The table below lists the maximum gap near the Fermi level and substitution energy of 9 bismuth-doped crystals, as I calculated them with PBEsol in GPAW.

```json
[
  {"crystal": "ZrO2", "crystal structure": "P2_1/c", "defect": "Bi-doped, cell of 48 atoms", "max. gap near the Fermi level (eV)": 2.41, "substitution energy (eV)": 8.3},
  {"crystal": "Zr3HfO8", "crystal structure": "Pmm2", "defect": "Bi-doped, cell of 24 atoms", "max. gap near the Fermi level (eV)": 2.92, "substitution energy (eV)": 8.2},
  {"crystal": "ZrHfO4", "crystal structure": "Cmmm", "defect": "Bi-doped, cell of 24 atoms", "max. gap near the Fermi level (eV)": 2.45, "substitution energy (eV)": 7.9},
  {"crystal": "Ba2TiSnO6", "crystal structure": "Amm2", "defect": "Bi-doped, cell of 40 atoms", "max. gap near the Fermi level (eV)": 0.99, "substitution energy (eV)": 7.2},
  {"crystal": "CaH2", "crystal structure": "Pnma", "defect": "Bi-doped, cell of 24 atoms", "max. gap near the Fermi level (eV)": 1.36, "substitution energy (eV)": 4.3},
  {"crystal": "ZnSnO3", "crystal structure": "C2/m", "defect": "Bi-doped, cell of 30 atoms", "max. gap near the Fermi level (eV)": 1.02, "substitution energy (eV)": 2.6},
  {"crystal": "CdTe", "crystal structure": "zinc blende", "defect": "Bi-doped, cell of 32 atoms", "max. gap near the Fermi level (eV)": 0.41, "substitution energy (eV)": 1.8},
  {"crystal": "SiGe", "crystal structure": "P3m1", "defect": "Bi-doped, cell of 36 atoms", "max. gap near the Fermi level (eV)": 0.20, "substitution energy (eV)": 1.4},
  {"crystal": "ZnCu2SiSe4", "crystal structure": "I-4", "defect": "Bi-doped, cell of 32 atoms", "max. gap near the Fermi level (eV)": 0.31, "substitution energy (eV)": 1.4}
]
```

Of the crystals listed, Bi-doped Zr3HfO8 has the largest maximum gap near the Fermi level (2.92 eV) and Bi-doped SiGe the smallest maximum gap near the Fermi level (0.20 eV). The maximum gap near the Fermi level tends to grow with the substitution energy, with some exceptions. The tendency does not hold for Bi-doped ZrO2 and Bi-doped Zr3HfO8. The substitution energy of Bi-doped ZrO2 is higher (8.3 eV against 8.2 eV), but its maximum gap near the Fermi level (2.41 eV) is smaller than that of Bi-doped Zr3HfO8 (2.92 eV). For the crystals that contain zirconium, 3 in all, the maximum gap near the Fermi level averages 2.59 eV, while the others average 0.71 eV. All defects are treated as neutral. Their energies refer to exchange of atoms with the pure elements.